For 11 point defects in crystals that contain indium, the maximum shift of a host atom and outward shift of the neighbours were computed at the MACE-MPA-0 level in MACE and are listed here.

```
crystal      crystal structure                                                                                                 defect  max. shift of a host atom (Å)  mean outward shift of neighbours (Å)
AlInO3                    C2/m                                                                           In vacancy, cell of 29 atoms                          0.326                                 0.185
Y3Sc4InN8                   Pm                                                             Sc vacancy (site 3 of 4), cell of 31 atoms                          0.233                                 0.183
GaInSe2                      –                                                             In-on-Ga antisite, sheet, cell of 48 atoms                          0.208                                 0.144
Ga3InSb2As2               P3m1  Sb-on-As antisite (next to 3 Ga and 1 In), +1.6% biaxial strain in the (0001) plane, cell of 32 atoms                          0.158                                 0.116
GaIn2Sb3                  P3m1                                                                    In-on-Ga antisite, cell of 24 atoms                          0.137                                 0.116
InGaZnO4                   R3m                                                    O vacancy (next to 3 In and 1 Zn), cell of 27 atoms                          0.326                                -0.082
In4As3P                    R3m                                                             In vacancy (site 3 of 4), cell of 31 atoms                          0.361                                -0.194
Ga3In2Sb2P3                R3m                                             P-on-Sb antisite (next to 3 Ga and 1 In), cell of 30 atoms                          0.436                                -0.231
Sr2GaIn2Pb                P3m1                                                            In vacancy (next to 3 Pb), cell of 23 atoms                          0.331                                -0.296
GaInAs2                   P3m1                                                             In vacancy (site 1 of 3), cell of 47 atoms                          0.394                                -0.348
AlInAsP                    R3m                                                                           In vacancy, cell of 27 atoms                          0.509                                -0.360
```

The largest outward shift of the neighbours in the table was found for the In vacancy in AlInO3, at 0.185 Å. The smallest outward shift of the neighbours was that of the In vacancy in AlInAsP, at -0.360 Å. As a tendency, a larger outward shift of the neighbours went with a smaller maximum shift of a host atom in this table. The In vacancy in AlInO3 and the Sb-on-As antisite in Ga3InSb2As2 went against the tendency. The outward shift of the neighbours was larger for the In vacancy in AlInO3 (0.185 Å) than for the Sb-on-As antisite in Ga3InSb2As2 (0.116 Å), while the maximum shift of a host atom of the In vacancy in AlInO3 (0.326 Å) was larger than that of the Sb-on-As antisite in Ga3InSb2As2 (0.158 Å). The trend also failed for the Sc vacancy in Y3Sc4InN8 and the In-on-Ga antisite in GaIn2Sb3. Although the Sc vacancy in Y3Sc4InN8 had a larger outward shift of the neighbours than the In-on-Ga antisite in GaIn2Sb3 (0.183 Å vs. 0.116 Å), the maximum shift of a host atom of the Sc vacancy in Y3Sc4InN8 (0.233 Å) was larger than that of the In-on-Ga antisite in GaIn2Sb3 (0.137 Å). Averaged over the 3 crystals that contain phosphorus, the outward shift of the neighbours was -0.262 Å. For the remaining crystals the mean was 0.002 Å.